## Calculated values of mean nearest-neighbour distance and density of states near the Fermi level for crystals of three elements

For 11 crystals of three elements, the mean nearest-neighbour distance and density of states near the Fermi level were calculated with r2SCAN using the unnamed plane-wave code. The results are tabulated below. Unlike the other columns, the mean atomic mass came from the formula rather than from the calculations.

```
crystal            mean nearest-neighbour distance (Å)  mean atomic mass (u)  DOS within 0.2 eV of the Fermi level (states/eV per atom)
Ta5CoMo4 (P4/mmm)                                2.750                134.75                                                       0.65
InCu2N (R-3m)                                    2.253                 63.98                                                       0.50
MgScAg2 (Heusler)                                2.906                 71.25                                                       0.62
AuPd5C2 (C2)                                     2.068                 94.14                                                       0.31
NbWSi2 (Immm)                                    2.545                 83.23                                                       0.52
Zr2NbSi2 (P4/mbm)                                2.594                 66.30                                                       0.39
Li2MgSn (P4/mmm)                                 2.932                 39.22                                                       0.24
TiNbC2 (P4/mmm)                                  2.198                 41.20                                                       0.30
TiMo2Si6 (C222)                                  2.514                 45.36                                                       0.34
Cu2SnO3 (Imm2)                                   1.973                 48.97                                                       0.18
AlWMo2 (P4_2/mmc)                                2.546                100.68                                                       0.42
```

Where the density of states near the Fermi level was higher, the mean atomic mass was usually higher too. InCu2N and AuPd5C2 went against this tendency. InCu2N had the higher density of states near the Fermi level (0.50 states/eV per atom against 0.31 states/eV per atom), yet its mean atomic mass (63.98 u) was lower than that of AuPd5C2 (94.14 u).